This table holds the volume per atom and density that I calculated for 9 crystals that contain silver. The calculations were done with LDA in CP2K 2026.2. The mean atomic mass is not a result of the calculations. It follows directly from the formula.

```
crystal         structure  volume per atom (Å³)  mean atomic mass (u)  density (g/cm³)
CsRbAgBiBr6          P4mm                 34.48                 101.5             4.89
MgCuAgSiSe4           I-4                 22.62                  67.5             4.95
NaAgO        half-Heusler                 13.89                  49.0             5.85
GaAg2BSe4             I-4                 20.98                  76.5             6.06
Al5CuAg4            P-6m2                 15.26                  63.0             6.85
AlAg              WC type                 15.81                  67.4             7.08
AlAg                 Pmmn                 15.71                  67.4             7.13
In2Ag2Sn               Cm                 20.98                 112.8             8.93
AgSn                 P4mm                 20.76                 113.3             9.06
```

Sorting by volume per atom shows a tendency: the crystals with a larger volume per atom mostly have a higher mean atomic mass. An exception is MgCuAgSiSe4: its volume per atom (22.62 Å³) is larger than that of AgSn (20.76 Å³), yet its mean atomic mass (67.5 u) is lower than that of AgSn (113.3 u). Averaged over the 3 crystals that contain aluminium, the volume per atom is 15.59 Å³, against 22.29 Å³ for the remaining ones.